Work function and density of states near the Fermi level in films with (001) faces that contain silicon, computed values

This table holds the work function and density of states near the Fermi level of 13 films with (001) faces that contain silicon. The numbers come from PBE calculations run in GPAW. Before these calculations, the structures were relaxed with a different method, PBEsol.

\begin{tabular}{lrrrr}
\hline
crystal & crystal structure & film & work function (eV) & DOS within 0.2 eV of the Fermi level (states/eV per atom) \\
\hline
TiCoSi(001) & Pnma & 10.2 Å & 3.75 & 1.043 \\
Ni2PtSi3(001) & – & 8 Å, Pt at the surface & 4.69 & 0.368 \\
MoSi2(001) & I4/mmm & 7.8 Å & 4.45 & 0.502 \\
Ni3PtSi4(001) & – & 11 Å, Pt at the surface & 4.60 & 0.332 \\
CoReSi2(001) & P2\_1 & 14.0 Å & 4.37 & 0.597 \\
Ti2WSi6(001) & C2/m & 9.1 Å & 4.87 & 0.547 \\
SiP2(001) & Pa-3 & 8.5 Å & 4.97 & 0.083 \\
TiSi(001) & Pnma & 7.4 Å & 4.06 & 1.031 \\
Ti2Si3Ge(001) & P2/c & 4.3 Å & 3.94 & 0.742 \\
Ta2WSi6(001) & C222 & 6.5 Å & 4.05 & 0.775 \\
PdSi(001) & Pnma & 12.2 Å & 4.57 & 0.399 \\
CoNi3Si4(001) & – & 11 Å, Co at the surface & 4.46 & 0.364 \\
PtSi(001) & Pnma & 8.9 Å & 4.79 & 0.381 \\
\hline
\end{tabular}

The density of states near the Fermi level spans from 0.083 states/eV per atom for SiP2(001) to 1.043 states/eV per atom for TiCoSi(001). Crystals with a higher density of states near the Fermi level tend to have a smaller work function. The trend is not strict. For Ti2WSi6(001) the density of states near the Fermi level is 0.547 states/eV per atom, for CoNi3Si4(001) it is 0.364 states/eV per atom. So Ti2WSi6(001) has the higher density of states near the Fermi level. But the work function of Ti2WSi6(001) (4.87 eV) is larger than that of CoNi3Si4(001) (4.46 eV). Of the crystals listed, 4 contain titanium. Their density of states near the Fermi level averages 0.841 states/eV per atom, against 0.422 states/eV per atom for the others.